**Change in volume per atom, distance to the site's neighbours and substitution energy of point defects in crystals that contain aluminium**

For 15 point defects in crystals that contain aluminium, change in volume per atom, distance to the site's neighbours and substitution energy were computed at the SevenNet-0 level with SevenNet 0.13.0, as listed below.

<table>
<tr><th>crystal</th><th>crystal structure</th><th>defect</th><th>change in volume (%)</th><th>mean distance to neighbours (Å)</th><th>substitution energy (eV)</th></tr>
<tr><td>AlGa2N3</td><td>I-4m2</td><td>Sn-doped, cell of 30 atoms</td><td>3.56</td><td>2.092</td><td>3.682</td></tr>
<tr><td>Al3CoAg2</td><td>P3m1</td><td>B-doped, cell of 24 atoms</td><td>0.03</td><td>1.906</td><td>1.174</td></tr>
<tr><td>AlInAsP</td><td>P3m1</td><td>Ge-doped, cell of 36 atoms</td><td>0.72</td><td>2.543</td><td>1.004</td></tr>
<tr><td>Al4SbP3</td><td>Cm</td><td>S-doped, cell of 32 atoms</td><td>-0.24</td><td>2.373</td><td>-0.459</td></tr>
<tr><td>AlGaIn2N4</td><td>P2_1</td><td>Zn-doped, cell of 32 atoms</td><td>1.03</td><td>2.090</td><td>1.482</td></tr>
<tr><td>TiTaAl2</td><td>P4/mmm</td><td>Zn-doped, cell of 32 atoms</td><td>-0.45</td><td>2.839</td><td>0.408</td></tr>
<tr><td>Mg2Al3GaO8</td><td>C2/m</td><td>Na-doped, cell of 28 atoms</td><td>1.71</td><td>2.181</td><td>4.323</td></tr>
<tr><td>AlGaAg2Se4</td><td>I-4</td><td>Cd-doped, cell of 32 atoms</td><td>1.35</td><td>2.649</td><td>0.515</td></tr>
<tr><td>TiAlCu2</td><td>Heusler</td><td>Ni-doped, cell of 32 atoms</td><td>-0.51</td><td>2.560</td><td>-0.807</td></tr>
<tr><td>Al2GaInAsP3</td><td>Cm</td><td>Cd-doped, cell of 48 atoms</td><td>1.04</td><td>2.556</td><td>1.427</td></tr>
<tr><td>AlGaCu2O4</td><td>P-3m1</td><td>Hg-doped, cell of 32 atoms</td><td>2.18</td><td>2.088</td><td>1.214</td></tr>
<tr><td>GaAlN2</td><td>R3m</td><td>C-doped, cell of 28 atoms</td><td>0.82</td><td>1.954</td><td>3.206</td></tr>
<tr><td>SrAl2GaAs</td><td>P3m1</td><td>Ge-doped, cell of 30 atoms</td><td>-0.41</td><td>2.585</td><td>-0.335</td></tr>
<tr><td>Zr2AlN</td><td>P6_3/mmc</td><td>Sn-doped, cell of 32 atoms</td><td>0.56</td><td>3.158</td><td>-0.332</td></tr>
<tr><td>Ga3AlN4</td><td>P3m1</td><td>C-doped, cell of 32 atoms</td><td>0.56</td><td>1.956</td><td>2.939</td></tr>
</table>

The substitution energy is highest for Na-doped Mg2Al3GaO8 at 4.323 eV and lowest for Ni-doped TiAlCu2 at -0.807 eV. Where the change in volume per atom is larger, the substitution energy is usually higher too. The trend breaks for Cd-doped AlGaAg2Se4 and C-doped Ga3AlN4. Although the change in volume per atom of Cd-doped AlGaAg2Se4 is larger, at 1.35 % against 0.56 %, its substitution energy of 0.515 eV is lower than the 2.939 eV of C-doped Ga3AlN4. Averaged over the 9 crystals that contain gallium, the substitution energy is 2.050 eV. The remaining entries average 0.165 eV. The defects carry no charge. Each energy assumes atoms are exchanged with the pure elements.